Crystals that contain tantalum compared by density and mean nearest-neighbour distance

Calculations with r2SCAN, run in VASP, provide the density and mean nearest-neighbour distance of the 6 crystals that contain tantalum in the table below. The formula alone fixes the mean atomic mass, so this column does not depend on the calculations.

| crystal | structure | density (g/cm³) | mean atomic mass (u) | mean nearest-neighbour distance (Å) |
|---|---|---|---|---|
| ScTaO4 | I4_1/a | 7.3 | 48.3 | 1.94 |
| TiTaO4 | P-42_1m | 7.1 | 48.8 | 1.97 |
| TaVN | Cm | 11.4 | 82.0 | 2.03 |
| LuTaO4 | P-4m2 | 10.6 | 70.0 | 2.06 |
| TaGa | P6_3/mmc | 9.5 | 125.3 | 2.55 |
| TiTaSi2Ge2 | F222 | 7.9 | 71.7 | 2.57 |

In most cases, a crystal with a higher mean atomic mass also shows a larger mean nearest-neighbour distance. The tendency does not hold for TaVN and LuTaO4. Although TaVN has a higher mean atomic mass (82.0 u against 70.0 u), its mean nearest-neighbour distance is smaller than that of LuTaO4 (2.03 Å against 2.06 Å).